Point defects in crystals that contain cadmium: calculated maximum shift of a host atom and outward shift of the neighbours

Calculations with MACE-MPA-0+D3(BJ) in MACE were carried out for 15 point defects in crystals that contain cadmium, and the resulting maximum shift of a host atom and outward shift of the neighbours are collected below.

| crystal | crystal structure | defect | max. shift of a host atom (Å) | mean outward shift of neighbours (Å) |
|---|---|---|---|---|
| Na2CdCl4 | Pbam | Na vacancy, cell of 27 atoms | 0.28 | 0.1 |
| Cd2SnO4 | spinel | Cd vacancy, cell of 27 atoms | 0.17 | 0.1 |
| CaCdO2 | P4/mmm | O vacancy (next to 4 Ca and 2 Cd), cell of 31 atoms | 0.10 | 0.0 |
| Ga4CdAs4Se | R3m | Ga-on-As antisite (site 3 of 4), cell of 30 atoms | 0.02 | 0.0 |
| CdTe | zinc blende | Cd-on-Te antisite, cell of 32 atoms | 0.03 | 0.0 |
| Cd2I3Cl | R-3m | Cl-on-I antisite, cell of 24 atoms | 0.14 | 0.0 |
| Mg2ZnCdO4 | Cm | O vacancy (site 8 of 8), cell of 31 atoms | 0.43 | −0.1 |
| Mg3Zn3Cd2Se8 | Cmm2 | Mg-on-Cd antisite (site 1 of 2), cell of 32 atoms | 0.09 | −0.1 |
| Zn3Cd2S5 | R3m | Zn vacancy (site 3 of 3), cell of 29 atoms | 0.34 | −0.1 |
| ZnCdTe2 | P-4m2 | Cd-on-Te antisite, cell of 32 atoms | 0.67 | −0.1 |
| Zn3Cd2SeS4 | R3m | Zn-on-Cd antisite (next to 3 S and 1 Se), cell of 30 atoms | 0.29 | −0.2 |
| CdH2O2 | P-3m1 | H vacancy, cell of 29 atoms | 0.55 | −0.2 |
| CsYCdSe3 | Cmcm | Se vacancy (4-fold site), cell of 35 atoms | 0.65 | −0.3 |
| Cd3SeS2 | P3m1 | Se vacancy, cell of 23 atoms | 0.61 | −0.3 |
| Cd6SeS5 | P3m1 | S vacancy (site 2 of 5), cell of 35 atoms | 0.73 | −0.5 |

For the S vacancy in Cd6SeS5, a maximum shift of a host atom of 0.73 Å is obtained, the largest in the table. The smallest, 0.02 Å, is obtained for the Ga-on-As antisite in Ga4CdAs4Se. A larger maximum shift of a host atom mostly goes with a smaller outward shift of the neighbours. An exception is seen for the Na vacancy in Na2CdCl4 and the Mg-on-Cd antisite in Mg3Zn3Cd2Se8: the Na vacancy in Na2CdCl4 has the larger maximum shift of a host atom of the two (0.28 Å against 0.09 Å), yet its outward shift of the neighbours is larger (0.1 Å against −0.1 Å).